## Work function, band gap and surface energy of films with (11-20) faces

Below are 9 films with (11-20) faces with their work function, band gap and surface energy. The values come from calculations with PBEsol, run in VASP.

| crystal | crystal structure | film | work function (eV) | band gap (eV) | surface energy (J/m²) |
|---|---|---|---|---|---|
| SiGe2Pb(11-20) | P3m1 | 6.2 Å | 4.523 | 0.00 | 0.561 |
| HgP2(11-20) | P6_3/mmc | 9.9 Å | 4.987 | 0.00 | 0.630 |
| Si3GeSn2C4(11-20) | R3m | 6.8 Å | 4.539 | 0.00 | 1.400 |
| Hf2NiPtSn2(11-20) | R3m | 6.6 Å | 4.460 | 0.00 | 2.039 |
| Ni2Pd(11-20) | CdI2 type | 5.2 Å | 4.737 | 0.00 | 2.194 |
| NbAlMo(11-20) | P3m1 | 11.3 Å | 4.495 | 0.00 | 2.350 |
| CoNi(11-20) | WC type | 6.1 Å | 4.562 | 0.00 | 2.889 |
| NbN(11-20) | NiAs type | 7.4 Å | 4.004 | 0.00 | 2.936 |
| Re(11-20) | hcp | 11.0 Å | 4.560 | 0.00 | 3.485 |

There is no clear link between the surface energy and the work function here. The largest value of the surface energy is 3.485 J/m², for Re(11-20). The smallest is 0.561 J/m², for SiGe2Pb(11-20).